Fermi velocity, density of states near the Fermi level and formation energy for crystals that contain ruthenium

The data cover 12 crystals that contain ruthenium. Their Fermi velocity, density of states near the Fermi level and formation energy were computed in VASP at the PBE level.

| crystal | mean Fermi velocity (×10⁵ m/s) | DOS within 0.2 eV of the Fermi level (states/eV per atom) | formation energy (eV/atom) |
|---|---|---|---|
| CoRuSi2 (P4mm) | 2.684 | 0.63 | −0.434 |
| PdRuSi2 (P4/mmm) | 5.102 | 0.44 | −0.388 |
| ZrRuN2 (P-6m2) | 2.658 | 0.72 | −0.184 |
| ZnRuP2 (R3m) | 3.680 | 0.74 | −0.052 |
| CoIrRu (Imm2) | 3.772 | 1.15 | 0.023 |
| RuMo (WC type) | 4.936 | 0.93 | 0.065 |
| NiIrRu2 (P-6m2) | 3.698 | 1.12 | 0.071 |
| Co2IrRu (P4/mmm) | 3.938 | 1.27 | 0.089 |
| RuMo (P-3m1) | 4.331 | 0.93 | 0.118 |
| TaAgRu2 (Heusler) | 2.847 | 1.37 | 0.134 |
| CoPdPtRu (Pmmm) | 3.019 | 1.46 | 0.147 |
| Co3Ru (Cu3Au type) | 2.713 | 1.58 | 0.163 |

Co3Ru has the highest formation energy, with 0.163 eV/atom. CoRuSi2 has the lowest, with −0.434 eV/atom. As a rule, a higher density of states near the Fermi level comes with a higher formation energy. The trend is clear but not strict. CoIrRu and RuMo (P-3m1) form an exception. The density of states near the Fermi level of CoIrRu is 1.15 states/eV per atom, against 0.93 states/eV per atom for RuMo (P-3m1). The formation energy of CoIrRu is 0.023 eV/atom, which is lower than the 0.118 eV/atom of RuMo (P-3m1).